The Debye temperature, density and band gap shown below were computed for 10 crystals that contain sulfur using r2SCAN in the unnamed plane-wave code. The column for mean atomic mass is derived from the chemical formula rather than from the calculations.

```
crystal            structure  elastic Debye temperature (K)  density (g/cm³)  mean atomic mass (u)  band gap (eV)
BaTiS3      cubic perovskite                            376            4.173                 56.28           0.00
CeS                rock salt                            351            6.221                 86.09           0.00
Cu2ZnSnS4              I-42m                            324            4.604                 54.93           0.33
LuS                rock salt                            293            8.928                103.52           0.00
Lu4SeS3                Pm-3m                            272            9.093                109.38           0.00
ZnCuAgSnS4               I-4                            272            4.712                 60.47           0.34
MgCdS2                 P-4m2                            271            3.477                 50.21           2.63
In2Ag2S3O                 Pm                            245            5.690                 69.69           0.97
MgCd3S4                P-43m                            240            4.121                 61.22           2.12
CdS              zinc blende                            217            4.725                 72.23           1.54
```

The highest Debye temperature in the table belongs to BaTiS3 (376 K), and the lowest to CdS (217 K). A higher Debye temperature generally goes along with a smaller band gap in this set. Not every pair follows this pattern. Although Cu2ZnSnS4 has a higher Debye temperature than Lu4SeS3, 324 K versus 272 K, its band gap of 0.33 eV is larger than that of Lu4SeS3, which is 0.00 eV. A similar Debye temperature does not guarantee a similar band gap. For Lu4SeS3 and MgCdS2, the Debye temperatures are 272 K and 271 K, while the band gaps are 0.00 eV and 2.63 eV.